Crystals of four elements: band gaps

The band gaps of 16 crystals of four elements were obtained from PBE0@PBE calculations run in GPAW, and the results are tabulated here. The crystal structures had been relaxed with PBEsol before these calculations. The mean atomic mass was obtained from the formula of each crystal, not from the calculations.

| crystal | mean atomic mass (u) | band gap (eV) |
|---|---|---|
| Cs2SI3Br3 (R3m) | 102 | 2.4 |
| Cs2SnPbCl6 (P4/m) | 80 | 2.8 |
| SiSnSe2S2 (C2) | 61 | 3.3 |
| Li2LaBiS4 (C2/m) | 61 | 3.3 |
| Ba2ZrSnO6 (P4/mmm) | 58 | 4.8 |
| Al3Ga3As5P (Cm) | 58 | 2.7 |
| Be2CdHgS4 (P3m1) | 57 | 2.6 |
| MgGa2Se2S2 (C2) | 55 | 4.0 |
| Ta2NbSbO10 (Pm) | 53 | 4.3 |
| Na4MgZn3As4 (I-42m) | 51 | 1.8 |
| MgZnIn4O8 (F-43m) | 48 | 3.9 |
| HfSiSnO6 (P1) | 47 | 5.8 |
| GaInB2N4 (P2/m) | 33 | 3.5 |
| RbKMg2F6 (P4/mmm) | 29 | 10.4 |
| SrCaMg2O8 (P-1) | 25 | 6.1 |
| AlGaB2N4 (Cm) | 22 | 6.1 |

Crystals with a higher mean atomic mass mostly had a smaller band gap. The tendency did not hold for SiSnSe2S2 and Na4MgZn3As4. SiSnSe2S2 had a mean atomic mass of 61 u and a band gap of 3.3 eV, while Na4MgZn3As4 had 51 u and 1.8 eV, so the higher mean atomic mass came with the larger band gap. Of the crystals in the table, RbKMg2F6 had the largest band gap, at 10.4 eV, and Na4MgZn3As4 the smallest, at 1.8 eV.